Using Quantum ESPRESSO and WC, we determined the band gaps of 12 crystals that contain sulfur. The table summarizes these results. All calculations used structures previously relaxed with PBEsol. Unlike the other columns, the mean atomic mass was derived from the formula rather than calculated.

| crystal | mean atomic mass (u) | band gap (eV) |
|---|---|---|
| Li2S (antifluorite) | 15 | 3.19 |
| Ti3NiS6 (R-3) | 39 | 0.00 |
| Sc3BiS2O4 (Amm2) | 47 | 1.59 |
| ZrS2 (fluorite) | 52 | 0.00 |
| Zn4SeS3 (P3m1) | 55 | 1.49 |
| TaVS5 (I4mm) | 56 | 0.00 |
| Ta2S5 (Pbam) | 75 | 0.57 |
| Ta5NbFe2S12 (P321) | 75 | 0.00 |
| Cd2HgSeS2 (I-4m2) | 95 | 0.19 |
| Au2S3I (R-3m) | 103 | 0.00 |
| HgPtS2 (P3m1) | 115 | 0.65 |
| Pb2SeS (R-3m) | 131 | 0.15 |

We found no systematic connection between the band gap and the mean atomic mass here.